The following table summarizes the maximum gap near the Fermi level, maximum shift of a host atom and outward shift of the neighbours calculated for 10 point defects in crystals that contain silicon, where every calculation used PBE in VASP 6.6.1.

| crystal | crystal structure | defect | max. gap near the Fermi level (eV) | max. shift of a host atom (Å) | mean outward shift of neighbours (Å) |
|---|---|---|---|---|---|
| Si2Ge | C2/m | Si-on-Ge antisite, cell of 36 atoms | 0.62 | 0.044 | -0.04 |
| TiSiO4 | Cmmm | Ti-on-Si antisite, −2% biaxial strain in the (001) plane, cell of 24 atoms | 1.46 | 0.195 | 0.12 |
| Si2GeN4 | Pm | Si vacancy (site 2 of 4), cell of 27 atoms | 2.48 | 0.198 | 0.11 |
| LaNbSi2O8 | I-4m2 | O vacancy (site 2 of 2), cell of 35 atoms | 1.10 | 0.210 | -0.10 |
| Hf4Si2GeSnO16 | P-4m2 | O vacancy (site 1 of 4), cell of 23 atoms | 1.51 | 0.248 | -0.24 |
| HfSi2SnO8 | I-4m2 | Si-on-Sn antisite, cell of 48 atoms | 2.27 | 0.318 | -0.08 |
| HfSiO4 | I-4m2 | O vacancy, +1% biaxial strain in the (001) plane, cell of 23 atoms | 3.63 | 0.322 | -0.32 |
| Ga2SiO5 | Pnma | Ga vacancy (6-fold site), cell of 31 atoms | 2.84 | 0.361 | 0.20 |
| Si2Ge3SnN8 | Pm | Sn-on-Si antisite (site 2 of 2), cell of 28 atoms | 1.90 | 0.489 | 0.21 |
| Si3SnO8 | Cmmm | O vacancy (next to 1 O, 2 Si and 1 Sn), cell of 23 atoms | 2.85 | 0.801 | -0.22 |

A larger maximum gap near the Fermi level is mostly found in crystals whose maximum shift of a host atom is also larger. This trend does not hold for every pair, however. Of the O vacancy in Hf4Si2GeSnO16 and the Si vacancy in Si2GeN4, the O vacancy in Hf4Si2GeSnO16 has the larger maximum shift of a host atom (0.248 Å against 0.198 Å), yet its maximum gap near the Fermi level (1.51 eV) is smaller than that of the Si vacancy in Si2GeN4 (2.48 eV). The Si-on-Sn antisite in HfSi2SnO8 and the O vacancy in HfSiO4 are almost equal in maximum shift of a host atom, at 0.318 Å and 0.322 Å, but their maximum gaps near the Fermi level of 2.27 eV and 3.63 eV are clearly distinct. The maximum gap near the Fermi level is largest for the O vacancy in HfSiO4 (3.63 eV) and smallest for the Si-on-Ge antisite in Si2Ge (0.62 eV).